**Table of surface energy and mean nearest-neighbour distance for films with (0001) faces**

The data cover 6 films with (0001) faces. Their surface energy and mean nearest-neighbour distance were computed in SevenNet 0.13.0 at the SevenNet-0 level.

| crystal | crystal structure | film | surface energy (J/m²) | mean nearest-neighbour distance (Å) |
|---|---|---|---|---|
| InCu3O2(0001) | R-3m | 9.7 Å | 0.246 | 1.94 |
| Sc2O3(0001) | P-3m1 | 11.1 Å | 0.394 | 2.12 |
| Fe2Ni9Pt(0001) | P-3m1 | 12.4 Å | 1.901 | 2.48 |
| SnO2(0001) | P3_121 | 10.6 Å | 0.503 | 1.96 |
| La2O3(0001) | P-3m1 | 18.6 Å | 0.671 | 2.44 |
| AgAu2(0001) | CdI2 type | 21.1 Å | 0.525 | 2.92 |

The highest surface energy in the table belongs to Fe2Ni9Pt(0001), at 1.901 J/m². The lowest belongs to InCu3O2(0001), at 0.246 J/m². The surface energy mostly rises with the mean nearest-neighbour distance. Crystals with a larger mean nearest-neighbour distance usually show a higher surface energy. Sc2O3(0001) and SnO2(0001) go against this tendency. Sc2O3(0001) has the larger mean nearest-neighbour distance of the two (2.12 Å against 1.96 Å). Yet its surface energy is lower (0.394 J/m² against 0.503 J/m²).